# Bulk modulus, Poisson's ratio and Young's modulus in a set of crystals of three elements

The bulk modulus, Poisson's ratio and Young's modulus shown below were not measured but calculated, with SevenNet-0+D3(BJ) in SevenNet 0.13.0, for 16 crystals of three elements.

```json
[
  {"crystal": "ZnCd2O3", "structure": "Imm2", "bulk modulus (GPa)": 111.0, "Poisson's ratio": 0.41, "Young's modulus (GPa)": 61.44},
  {"crystal": "In6BSb7", "structure": "R3", "bulk modulus (GPa)": 41.4, "Poisson's ratio": 0.39, "Young's modulus (GPa)": 27.86},
  {"crystal": "TaCuO3", "structure": "R-3c", "bulk modulus (GPa)": 218.4, "Poisson's ratio": 0.37, "Young's modulus (GPa)": 165.28},
  {"crystal": "Mo4TeSe7", "structure": "Pm", "bulk modulus (GPa)": 57.7, "Poisson's ratio": 0.37, "Young's modulus (GPa)": 45.87},
  {"crystal": "Al2BiAs", "structure": "P-4m2", "bulk modulus (GPa)": 58.5, "Poisson's ratio": 0.37, "Young's modulus (GPa)": 46.90},
  {"crystal": "Zr3HfO8", "structure": "C2/c", "bulk modulus (GPa)": 163.2, "Poisson's ratio": 0.35, "Young's modulus (GPa)": 148.86},
  {"crystal": "TaGaO4", "structure": "C2/m", "bulk modulus (GPa)": 172.9, "Poisson's ratio": 0.35, "Young's modulus (GPa)": 159.63},
  {"crystal": "In3BiO6", "structure": "R3", "bulk modulus (GPa)": 135.7, "Poisson's ratio": 0.35, "Young's modulus (GPa)": 125.84},
  {"crystal": "TaNbP2", "structure": "Imm2", "bulk modulus (GPa)": 213.3, "Poisson's ratio": 0.33, "Young's modulus (GPa)": 211.64},
  {"crystal": "Al4SbAs3", "structure": "Cm", "bulk modulus (GPa)": 67.4, "Poisson's ratio": 0.32, "Young's modulus (GPa)": 71.83},
  {"crystal": "Al3Ga4As7", "structure": "C2", "bulk modulus (GPa)": 68.4, "Poisson's ratio": 0.31, "Young's modulus (GPa)": 78.16},
  {"crystal": "SrTeO3", "structure": "P2_1/m", "bulk modulus (GPa)": 44.2, "Poisson's ratio": 0.30, "Young's modulus (GPa)": 53.19},
  {"crystal": "ZrGeO4", "structure": "Cmmm", "bulk modulus (GPa)": 204.8, "Poisson's ratio": 0.29, "Young's modulus (GPa)": 253.64},
  {"crystal": "Si3SnO8", "structure": "P2", "bulk modulus (GPa)": 233.5, "Poisson's ratio": 0.27, "Young's modulus (GPa)": 322.29},
  {"crystal": "BaLiH3", "structure": "cubic perovskite", "bulk modulus (GPa)": 44.1, "Poisson's ratio": 0.21, "Young's modulus (GPa)": 76.55},
  {"crystal": "MgB2F8", "structure": "P-3m1", "bulk modulus (GPa)": 27.2, "Poisson's ratio": 0.21, "Young's modulus (GPa)": 48.01}
]
```

If we sort the table by Young's modulus, Si3SnO8 comes out on top with 322.29 GPa, and In6BSb7 sits at the bottom with 27.86 GPa. The Young's modulus and the bulk modulus generally go up together here: where the Young's modulus is higher, the bulk modulus is usually higher too. The comparison of BaLiH3 with Al2BiAs goes against the trend. Although BaLiH3 has the higher Young's modulus of the two, 76.55 GPa rather than 46.90 GPa, its bulk modulus is lower: 44.1 GPa against 58.5 GPa. The tendency also fails for ZrGeO4 compared with TaCuO3. Here ZrGeO4 is the crystal with the higher Young's modulus (253.64 GPa versus 165.28 GPa), and still its bulk modulus is lower, since it comes to 204.8 GPa, whereas TaCuO3 has 218.4 GPa. The mean Young's modulus is 161.27 GPa for the 8 crystals that contain oxygen and 75.85 GPa for the crystals that remain.